Crystals that contain silicon and their computed density, volume per atom and density of states near the Fermi level

The values of density, volume per atom and density of states near the Fermi level below were calculated, not measured. They cover 10 crystals that contain silicon and were obtained with PBE in CP2K.

\begin{tabular}{lrrrr}
\hline
crystal & structure & density (g/cm³) & volume per atom (Å³) & DOS within 0.2 eV of the Fermi level (states/eV per atom) \\
\hline
ZrPtSi2 & Pmn2\_1 & 8.9 & 15.97 & 0.272 \\
TiIrSi2 & Pmn2\_1 & 8.6 & 14.28 & 0.530 \\
PdSi & P4/nmm & 7.6 & 14.60 & 0.253 \\
TiWSi2 & R-3m & 7.5 & 16.03 & 0.558 \\
ZnAgSi & P-6m2 & 6.5 & 17.23 & 0.227 \\
HfSi2C3 & Imm2 & 6.2 & 12.14 & 0.336 \\
CoSi & rock salt & 5.7 & 12.64 & 0.787 \\
Si3Pb & R3m & 4.8 & 25.44 & 0.086 \\
SiGe2C & P3m1 & 4.5 & 17.10 & 0.121 \\
Ti2NiSi6 & Immm & 3.9 & 15.44 & 0.581 \\
\hline
\end{tabular}

Sorting by the volume per atom roughly sorts the crystals by the density of states near the Fermi level in reverse. The tendency does not hold for TiWSi2 and PdSi. TiWSi2 has a larger volume per atom (16.03 Å³ vs. 14.60 Å³). Its density of states near the Fermi level is nonetheless higher (0.558 states/eV per atom vs. 0.253 states/eV per atom). The largest volume per atom belongs to Si3Pb. The smallest belongs to HfSi2C3. A similar volume per atom does not mean a similar density of states near the Fermi level. ZrPtSi2 and TiWSi2 have 15.97 Å³ and 16.03 Å³, but 0.272 states/eV per atom and 0.558 states/eV per atom.